Table of maximum shift of a host atom and defect formation energy for point defects in crystals that contain arsenic

Calculations with LDA in VASP 6.6.1 were carried out for 13 point defects in crystals that contain arsenic, and the resulting maximum shift of a host atom and defect formation energy are tabulated below.

| crystal | crystal structure | defect | max. shift of a host atom (Å) | defect formation energy (eV) |
|---|---|---|---|---|
| EuCuAs | P6_3/mmc | Cu-on-As antisite, cell of 24 atoms | 0.03 | 2.92 |
| AlIn2AsP2 | P-3m1 | P-on-As antisite, cell of 24 atoms | 0.06 | 0.06 |
| Al5AsP4 | R3m | Al vacancy (site 3 of 5), cell of 29 atoms | 0.15 | 5.14 |
| In2SbAs3 | P-6m2 | Sb vacancy, cell of 23 atoms | 0.16 | 1.33 |
| Al2InSb2As | I-4m2 | In interstitial, cell of 31 atoms | 0.29 | 2.06 |
| Ga3SbAsP | P3m1 | Ga vacancy (next to 1 As and 3 Sb), cell of 23 atoms | 0.40 | 1.48 |
| Al4SbAs2P | R3m | As vacancy (site 1 of 2), cell of 31 atoms | 0.42 | 3.69 |
| AlGaIn2SbAs3 | Pm | In-on-Sb antisite, cell of 32 atoms | 0.45 | 1.19 |
| Al6Sb2As3P | Pmm2 | Sb vacancy (site 1 of 2), cell of 23 atoms | 0.51 | 3.04 |
| AlInAsP | Pmm2 | In vacancy, cell of 31 atoms | 0.54 | 3.78 |
| AlIn5As6 | P3m1 | Al interstitial, cell of 37 atoms | 0.69 | 2.29 |
| In6Sb2As3P | Pmm2 | Sb vacancy (site 2 of 2), cell of 23 atoms | 0.97 | 1.98 |
| Al2In2As3P | R3m | Al vacancy (next to 1 As and 3 P), cell of 31 atoms | 2.08 | 3.46 |

For these crystals, the maximum shift of a host atom shows no clear dependence on the defect formation energy. For the 8 crystals that contain indium, the defect formation energy averages 2.02 eV. The remaining crystals average 3.25 eV.